Below are 8 single layers. Their effective hole mass and energy above the bulk come from calculations with vdW-DF-cx in SIESTA 5.4.2.

```
crystal	hole mass (mₑ)	energy above the bulk (J/m²)
MoTe2	0.719	0.403
ScHO2	0.774	1.006
ZrNCl	2.437	0.265
CdCl2	1.098	0.293
InTe	2.841	0.286
YCl3	2.781	0.204
BN	0.648	0.553
MoO3	1.176	0.363
```

In the table, the energy above the bulk ranges from 0.204 J/m² for YCl3 to 1.006 J/m² for ScHO2. So ScHO2 has the highest energy above the bulk and YCl3 the lowest energy above the bulk. Crystals with a higher energy above the bulk mostly have a smaller effective hole mass. This is a trend, not a strict rule. The trend does not hold for ScHO2 and MoTe2. ScHO2 has an energy above the bulk of 1.006 J/m² and MoTe2 one of 0.403 J/m². Still, the effective hole mass of ScHO2 is larger: 0.774 mₑ against 0.719 mₑ.